## Data brief: Poisson's ratio, Debye temperature and Young's modulus of crystals of two elements

Calculated values of Poisson's ratio, Debye temperature and Young's modulus are given for 10 crystals of two elements. The calculations used PBE+SOC in SIESTA.

```
crystal	Poisson's ratio	elastic Debye temperature (K)	Young's modulus (GPa)
BaS (rock salt)	0.26	250.2	62.72
InN (zinc blende)	0.31	354.7	125.07
BaO (rock salt)	0.26	308.4	99.90
BaSe (rock salt)	0.25	212.6	55.80
CsF (zinc blende)	0.43	97.5	9.08
InN (wurtzite)	0.31	353.1	123.92
MgTe (zinc blende)	0.33	195.3	35.14
MgS (zinc blende)	0.34	361.9	51.20
HfN (rock salt)	0.26	470.5	358.68
ZrN (rock salt)	0.25	647.9	364.04
```

The highest Debye temperature belongs to ZrN and the lowest Debye temperature to CsF. Where the Debye temperature is higher, the Young's modulus is mostly higher too.

MgS and BaO run against this: MgS has the higher Debye temperature (361.9 K against 308.4 K), yet its Young's modulus is lower, 51.20 GPa against 99.90 GPa. Down one group of the periodic table, the Debye temperature decreases step by step: BaO 308.4 K, BaS 250.2 K, BaSe 212.6 K. The 4 crystals that contain nitrogen have a mean Debye temperature of 456.6 K, against 237.6 K for the others.